# A table of surface energy and mean nearest-neighbour distance for films that contain molybdenum

The table below lists the surface energy and mean nearest-neighbour distance of 17 films that contain molybdenum, all calculated with SevenNet-0 in SevenNet.

| crystal | crystal structure | film | surface energy (J/m²) | mean nearest-neighbour distance (Å) |
|---|---|---|---|---|
| W5Mo(010) | Cmmm | 6.8 Å | 3.902 | 2.702 |
| TaMo(100) | Cmmm | 11.2 Å | 2.779 | 2.713 |
| NiMo(101) | P4/mmm | 8.6 Å | 2.136 | 2.524 |
| W2MoSi6(100) | C2/m | 5.9 Å | 1.832 | 2.530 |
| MoSi2(001) | I4/mmm | 7.8 Å | 1.227 | 2.558 |
| TaWMo2(010) | Cmm2 | 11.4 Å | 2.452 | 2.704 |
| W2Mo(10-10) | CdI2 type | 15.4 Å | 4.351 | 2.570 |
| MoN(11-20) | WC type | 10.1 Å | 1.155 | 2.121 |
| Ba2ZnMoO6(110) | Fm-3m | 5.8 Å | 0.642 | 2.080 |
| HfMoN2(11-20) | P-6m2 | 5.4 Å | 0.631 | 2.048 |
| TaMoN2(10-10) | P-3m1 | 9.9 Å | 1.051 | 2.130 |
| TiNiWMo(110) | F-43m | 6.6 Å | 2.340 | 2.535 |
| W2MoSiGe5(001) | C2 | 13.5 Å | 0.663 | 2.572 |
| NbMo2(010) | Fmmm | 9.0 Å | 2.296 | 2.725 |
| Ta2WMo(010) | Immm | 4.6 Å | 2.654 | 2.659 |
| WMo(100) | Cmmm | 9.5 Å | 4.260 | 2.608 |
| TaW2Mo2(110) | I4/mmm | 6.8 Å | 3.026 | 2.650 |

The highest surface energy in the table belongs to W2Mo(10-10) (4.351 J/m²). The lowest surface energy belongs to HfMoN2(11-20) (0.631 J/m²). On the whole, mean nearest-neighbour distance and surface energy go together here: where the mean nearest-neighbour distance is larger, the surface energy is usually higher too. Exceptions exist. Take NbMo2(010): its mean nearest-neighbour distance, 2.725 Å, is larger than that of W2Mo(10-10), 2.570 Å. Yet its surface energy, 2.296 J/m², is lower than that of W2Mo(10-10), 4.351 J/m². The same happens with W2MoSiGe5(001) and NiMo(101): W2MoSiGe5(001) has a larger mean nearest-neighbour distance than NiMo(101) (2.572 Å vs. 2.524 Å) but a lower surface energy (0.663 J/m² vs. 2.136 J/m²). Of the crystals listed, 3 contain nitrogen. Their mean surface energy is 0.946 J/m², while the others have a mean of 2.469 J/m². MoSi2(001) and W2Mo(10-10) have nearly the same mean nearest-neighbour distance (2.558 Å and 2.570 Å), but their surface energy differs clearly: 1.227 J/m² against 4.351 J/m².